### Crystals of space group F-43m: maximum atomic spin moment, formation energy and mean nearest-neighbour distance

Calculations with PBE in VASP gave the maximum atomic spin moment, formation energy and mean nearest-neighbour distance of the 12 crystals of space group F-43m in this table.

| crystal | max. spin moment of an atom (μB) | formation energy (eV/atom) | mean nearest-neighbour distance (Å) |
|---|---|---|---|
| NaLiTi4O8 | 0.1 | -2.8131 | 2.027 |
| RbLiTi4O8 | 0.2 | -2.6070 | 2.064 |
| NaLiV4O8 | 1.4 | -2.2638 | 1.983 |
| SrDyCdSbO6 | 5.0 | -2.0726 | 2.201 |
| SrCaFePbO6 | 2.8 | -1.7135 | 2.115 |
| LiCr4AlS8 | 2.9 | -0.8729 | 2.340 |
| Cr4GaS8 | 2.7 | -0.6844 | 2.328 |
| YFeNi4Se8 | 2.9 | -0.3684 | 2.472 |
| MnNiRhGe | 3.5 | -0.2902 | 2.582 |
| TiCo4W | 0.4 | -0.1140 | 2.471 |
| CoNi2Sn | 1.0 | -0.0154 | 2.572 |
| MnAlCoSn | 3.2 | 0.1586 | 2.704 |

Crystals with a larger mean nearest-neighbour distance mostly have a higher formation energy. The tendency does not hold for NaLiTi4O8 against NaLiV4O8. With a mean nearest-neighbour distance of 2.027 Å against 1.983 Å, NaLiTi4O8 still has a formation energy of -2.8131 eV/atom, which is lower than the -2.2638 eV/atom of NaLiV4O8. Of these, MnAlCoSn has the highest formation energy (0.1586 eV/atom) and NaLiTi4O8 the lowest formation energy (-2.8131 eV/atom).